Below you find the density, lattice parameter a and formation energy for 10 crystals of space group R-3m that contain sulfur. The numbers are calculated values. We used rVV10 in the unnamed code. Unlike the other columns, the mean atomic mass depends only on the formula.

| crystal | density (g/cm³) | a (Å) | mean atomic mass (u) | formation energy (eV/atom) |
|---|---|---|---|---|
| Sb2P2S3 | 4.3 | 3.481 | 57 | 0.0983 |
| Hg2SeS | 9.0 | 4.045 | 128 | -0.0641 |
| Sb2As2S3 | 4.8 | 3.915 | 70 | -0.0859 |
| GeSb2S4 | 4.5 | 3.553 | 63 | -0.1244 |
| PbAs2Te2S2 | 5.9 | 4.067 | 97 | -0.2475 |
| Bi2Sb2S3 | 6.3 | 4.197 | 108 | -0.3541 |
| PbSb2Te2S2 | 6.1 | 4.248 | 110 | -0.3544 |
| GeSnSb4S8 | 4.5 | 3.983 | 67 | -0.3981 |
| Bi8S9 | 6.9 | 4.151 | 115 | -0.4306 |
| PbBi2Te2S2 | 7.2 | 4.317 | 135 | -0.4383 |

Compare the mean atomic mass with the lattice parameter a. On the whole, a higher mean atomic mass comes with a larger lattice parameter a. Compare Hg2SeS with Bi2Sb2S3. The mean atomic mass is 128 u for Hg2SeS and 108 u for Bi2Sb2S3. By the tendency, you would expect the opposite of what we find: the lattice parameter a of Hg2SeS is smaller, 4.045 Å against 4.197 Å. Going down a group gives the series PbAs2Te2S2 4.067 Å, PbSb2Te2S2 4.248 Å, PbBi2Te2S2 4.317 Å. The lattice parameter a rises from each member to the next. The mean lattice parameter a is 4.222 Å for the 3 crystals that contain bismuth. It is 3.899 Å for all the others. Of all crystals here, PbBi2Te2S2 has the largest lattice parameter a: 4.317 Å. Sb2P2S3 has the smallest lattice parameter a: 3.481 Å.